**Crystals that contain magnesium, with calculated Young's modulus and bulk modulus**

This page collects calculated values of Young's modulus and bulk modulus for 8 crystals that contain magnesium. All calculations were carried out in UPET with PET-MAD-S 1.6.

```json
[
  {"crystal": "Mg3Zn4InPt4", "structure": "Pmm2", "Young's modulus (GPa)": 140.8, "bulk modulus (GPa)": 116},
  {"crystal": "NaMgP", "structure": "P4/nmm", "Young's modulus (GPa)": 86.3, "bulk modulus (GPa)": 42},
  {"crystal": "Ca3MgC4N8", "structure": "R-3m", "Young's modulus (GPa)": 69.8, "bulk modulus (GPa)": 71},
  {"crystal": "Mg3Zn3Cd4Hg2S12", "structure": "P31m", "Young's modulus (GPa)": 52.0, "bulk modulus (GPa)": 61},
  {"crystal": "MgZnCdHgSe4", "structure": "Aem2", "Young's modulus (GPa)": 47.9, "bulk modulus (GPa)": 50},
  {"crystal": "Mg2CuAuF6", "structure": "Fm-3m", "Young's modulus (GPa)": 102.7, "bulk modulus (GPa)": 96},
  {"crystal": "Mg2GeSnN4", "structure": "Pc", "Young's modulus (GPa)": 196.4, "bulk modulus (GPa)": 138},
  {"crystal": "Mg3SbAs", "structure": "Pmm2", "Young's modulus (GPa)": 66.4, "bulk modulus (GPa)": 42}
]
```

There is a general tendency for the Young's modulus to increase along with the bulk modulus, with some departures from it. A case that does not fit is the comparison of Mg3Zn3Cd4Hg2S12 (bulk modulus 61 GPa, Young's modulus 52.0 GPa) with NaMgP (bulk modulus 42 GPa, Young's modulus 86.3 GPa), where the higher bulk modulus is accompanied by a lower Young's modulus. The highest Young's modulus in the table belongs to Mg2GeSnN4 (196.4 GPa), and the lowest to MgZnCdHgSe4 (47.9 GPa).